I ran r2SCAN+D3(BJ) calculations in GPAW 26.7.0 for 7 sheets that contain sulfur and collected their interlayer binding energy and band gap in the table below.

```
crystal                           form  binding energy of the two layers (J/m²)  band gap (eV)
GaS       turned 180°, S over a hollow                                   0.2512           2.44
GaInS2       parallel, S over a hollow                                   0.2522           1.87
In2SeS       parallel, S over a hollow                                   0.2497           1.62
HfSeS          turned 180°, Se over Hf                                   0.2935           1.13
SnSeS             parallel, Se over Sn                                   0.2581           0.97
BiSbTe2S          parallel, Te over Te                                   0.3163           0.68
TaS2            turned 180°, S over Ta                                   0.4087           0.00
```

I find the largest band gap for GaS, 2.44 eV, and the smallest band gap for TaS2, 0.00 eV. In general, a higher interlayer binding energy goes with a smaller band gap in this set, with some exceptions. An example against the trend: GaS has a higher interlayer binding energy than In2SeS, 0.2512 J/m² compared with 0.2497 J/m², and still a larger band gap, 2.44 eV compared with 1.62 eV.